# Computed density and band gap across crystals of space group P-6m2

Below are 15 crystals of space group P-6m2 with their density and band gap, as calculated in ABINIT with PBE+D3(BJ).

```
crystal	density (g/cm³)	band gap (eV)
B4SbN3	3.4	0.000
AlBSbN	4.5	0.000
Al4SeS3	2.6	1.273
AlPN2	2.9	0.000
Ga4PN3	4.1	0.204
GaInSe2	5.3	0.370
B4PN3	2.3	0.273
Al4PN3	2.2	0.973
AlBAsN	3.5	0.000
GaInO2	6.0	0.000
GaInS2	4.3	0.968
AlB2N3	2.3	0.000
B4AsN3	2.9	0.343
GaBPN	3.5	0.707
AlB2PN2	2.3	0.176
```

In this table the band gap and the density do not seem to be related in any clear way. In terms of density, Al4PN3 sits at the low end with 2.2 g/cm³ and GaInO2 at the high end with 6.0 g/cm³.